Calculated band gap, effective electron mass and volume per atom of crystals that contain oxygen

The table lists the band gap, effective electron mass and volume per atom of 17 crystals that contain oxygen, calculated with r2SCAN in VASP. The listed mean atomic mass derives from composition alone, not from the calculations.

```
crystal       structure  mean atomic mass (u)  band gap (eV)  electron mass (mₑ)  volume per atom (Å³)
ZrHfPb2O6          I4mm                 78.01           2.65                0.33                14.386
LiAg7O4            R-3m                 68.84           0.67                1.08                17.121
Rb2TaNbO6          Pmm2                 54.08           2.70                0.57                13.541
ZrHf2TiO8            P2                 52.01           3.47                0.99                13.364
ZrHfGeO6           P3m1                 48.70           2.71                1.25                10.239
Mg3Hf2O7         Cmc2_1                 45.16           5.31                0.46                11.152
Ca3HfSnO7          I4mm                 44.12           3.85                0.43                13.628
LuY3Al2O9          P31m                 42.64           4.68                0.43                12.627
K2NaTaNb2O9          Pm                 40.80           2.48                0.51                12.739
Mg3Zn3Cd2O8          Cm                 38.87           1.05                0.27                12.906
SiGeSn2O8            C2                 38.84           3.30                0.47                15.814
V2GaInO8            P-1                 34.53           2.22                2.66                10.460
Ba2H3NO6          P-62m                 32.31           3.05                3.39                13.181
MgZn2CdSi2O8         C2                 32.26           3.19                0.37                11.989
SrTiAl2O6           R32                 28.54           2.14                1.51                10.070
Zr2Si3O10          Imm2                 28.45           5.84                0.94                27.449
CaBe3O4           I-42m                 16.39           5.68                0.50                 8.719
```

Compared across the table, band gap and effective electron mass follow no evident pattern. Mg3Zn3Cd2O8 sits at the bottom of the effective electron mass range with 0.27 mₑ, and Ba2H3NO6 at the top with 3.39 mₑ.